Change in volume per atom and substitution energy of point defects in crystals that contain germanium

The table we put together listed the change in volume per atom and substitution energy of 8 point defects in crystals that contain germanium, all calculated with PBE in GPAW.

```
crystal  crystal structure                      defect  change in volume (%)  substitution energy (eV)
Si5Ge7                P3m1  Bi-doped, cell of 36 atoms                   2.7                      1.20
SiGe5                 P3m1   B-doped, cell of 24 atoms                  −3.6                      1.03
Si9Ge7                P3m1  Al-doped, cell of 48 atoms                   0.5                      0.30
Si2GeSn               P3m1  Bi-doped, cell of 32 atoms                   1.0                      0.85
Si4Ge3C              P-43m  Mg-doped, cell of 32 atoms                   0.9                      0.15
Si3Ge2                C2/m   P-doped, cell of 30 atoms                  −0.7                      0.38
SiGe3                 P3m1   B-doped, cell of 32 atoms                  −2.7                      0.97
Si2GeC                P3m1   N-doped, cell of 36 atoms                   0.6                      0.06
```

For change in volume per atom, the range ran from −3.6 % for B-doped SiGe5 up to 2.7 % for Bi-doped Si5Ge7. Knowing the substitution energy of a crystal in this set told us little about its change in volume per atom. For the defects, we used neutral charge states and energies relative to the pure elements, with which atoms were exchanged.